**Point defects in crystals that contain zirconium: density of states near the Fermi level, distance to the site's neighbours and change in volume per atom**

The following table gives density of states near the Fermi level, distance to the site's neighbours and change in volume per atom for 11 point defects in crystals that contain zirconium. These are calculated values, obtained with CP2K 2026.2 at the PBE level.

| crystal | crystal structure | defect | DOS within 0.4 eV of the Fermi level (states/eV per atom) | mean distance to neighbours (Å) | change in volume (%) |
|---|---|---|---|---|---|
| Zr | Cmcm | 3.12% Ca, −1.5% biaxial strain in the (10-10) plane | 1.10 | 3.25 | 0.5 |
| Zr2HfTiN4 | P2/m | 25% S | 0.36 | 2.53 | 13.4 |
| ZrTiN2 | R-3m | 14.3% Pb | 0.37 | 2.46 | 3.4 |
| ZrNb2C3 | P-3m1 | 16.7% O | 0.34 | 2.41 | 0.5 |
| Zr7HfN8 | I4/mmm | 7.14% Sn | 0.33 | 2.39 | 2.0 |
| Zr2TaC | P6_3/mmc | 12.5% O | 0.83 | 2.32 | 0.0 |
| Zr2HfN3 | P-3m1 | 16.7% C | 0.29 | 2.30 | 1.4 |
| ZrNbCN | R3m | 14.3% B | 0.33 | 2.28 | 0.7 |
| ZrN | NiAs type | 5.56% Hf | 0.27 | 2.27 | −0.3 |
| ZrTa2C3 | C2/m | 12.5% W | 0.32 | 2.25 | −0.6 |
| ZrHf5N6 | P-6m2 | 20% W | 0.33 | 2.19 | −2.4 |

The highest density of states near the Fermi level belongs to Zr with 3.12% Ca (1.10 states/eV per atom) and the lowest to ZrN with 5.56% Hf (0.27 states/eV per atom). The data suggest that the density of states near the Fermi level is generally higher for crystals with a larger distance to the site's neighbours. Compare Zr2HfN3 with 16.7% C with ZrHf5N6 with 20% W: distance to the site's neighbours 2.30 Å against 2.19 Å, density of states near the Fermi level 0.29 states/eV per atom against 0.33 states/eV per atom. Here the larger distance to the site's neighbours comes with a lower density of states near the Fermi level, contrary to the tendency.